## Results for crystals of four elements: density, mean nearest-neighbour distance and formation energy

This table holds calculated density, mean nearest-neighbour distance and formation energy for 11 crystals of four elements, obtained with r2SCAN in VASP.

```
crystal      structure  density (g/cm³)  mean nearest-neighbour distance (Å)  formation energy (eV/atom)
Mg2GeSnO6           Cc             4.39                                1.868                     -2.2198
Y6ScGaN8          R-3m             5.81                                2.372                     -1.7644
Hf2Ti2C3N         R-3m             9.37                                2.214                     -1.3111
InCdCuO3          P3m1             7.60                                2.202                     -1.1122
Mg3Zn3Se5O         R32             4.36                                2.344                     -1.0967
ZrTi2MoC4         P2/m             6.32                                2.187                     -0.7746
V4AsPC2          P-3m1             6.07                                2.168                     -0.7310
HfNbAlC          P-6m2             8.32                                2.390                     -0.7126
In3CuSb2Te2      P-4m2             5.74                                2.741                     -0.2964
TaAl5CuMo       P4/mmm             6.59                                2.677                     -0.2733
Cu4GeSnTe6          Cm             6.04                                2.585                     -0.1508
```

Of all entries, the mean nearest-neighbour distance was largest for In3CuSb2Te2 (2.741 Å) and smallest for Mg2GeSnO6 (1.868 Å). A larger mean nearest-neighbour distance tended to go with a higher formation energy. Y6ScGaN8 and V4AsPC2 went against this. Y6ScGaN8 had the larger mean nearest-neighbour distance, 2.372 Å against 2.168 Å, but its formation energy, -1.7644 eV/atom, was lower than the -0.7310 eV/atom of V4AsPC2. With almost equal mean nearest-neighbour distance (2.372 Å for Y6ScGaN8, 2.390 Å for HfNbAlC), the two differed clearly in formation energy, at -1.7644 eV/atom and -0.7126 eV/atom.